Crystals that contain oxygen and their effective electron mass and band gap

Each row is one of 8 crystals that contain oxygen. The columns give the effective electron mass and band gap. These were calculated in GPAW 26.7.0 with r2SCAN.

| crystal | electron mass (mₑ) | band gap (eV) |
|---|---|---|
| Mg2ZnCd5O8 (Pm) | 0.17 | 0.6 |
| Zn2SnO4 (Pbam) | 0.21 | 2.0 |
| Mg3Zn3Cd2O8 (Cm) | 0.27 | 1.1 |
| NaInO2 (P6_3/mmc) | 0.27 | 1.3 |
| NaAlSiO4 (P6_3) | 0.52 | 4.7 |
| SiO2 (Pccn) | 0.52 | 6.4 |
| SnSiO4 (Ima2) | 0.73 | 3.2 |
| ScGe3H3O6 (R3m) | 0.87 | 2.2 |

The largest value of the band gap is 6.4 eV, for SiO2. The smallest is 0.6 eV, for Mg2ZnCd5O8. Crystals with a larger effective electron mass mostly have a larger band gap. Compare ScGe3H3O6 and SiO2. ScGe3H3O6 has a larger effective electron mass, 0.87 mₑ against 0.52 mₑ. Yet its band gap is smaller, 2.2 eV against 6.4 eV.